# Results for crystals of space group P3m1: density and minimum optical phonon frequency

The table lists the density and minimum optical phonon frequency of 8 crystals of space group P3m1. All values come from calculations with PET-MAD-S 1.6 in UPET 0.3.1.

```
crystal     density (g/cm³)  min. optical phonon at Γ (cm⁻¹)
In3SbAs2              5.590                             37.0
MgCd2Te2Se            5.005                             27.4
GaAs3N4               4.308                            -34.8
Ga3SbN4               6.170                             49.4
Al5GeSn2              4.127                             49.6
Li6AlPb5              6.968                             12.7
Si3Ge9Sn4             4.970                             24.2
Ga2PN                 4.912                            102.1
```

The table reveals no clear link between the density and the minimum optical phonon frequency.

In the phonon table, a minus sign denotes an imaginary frequency. The presence of one means that the structure does not remain stable in this form.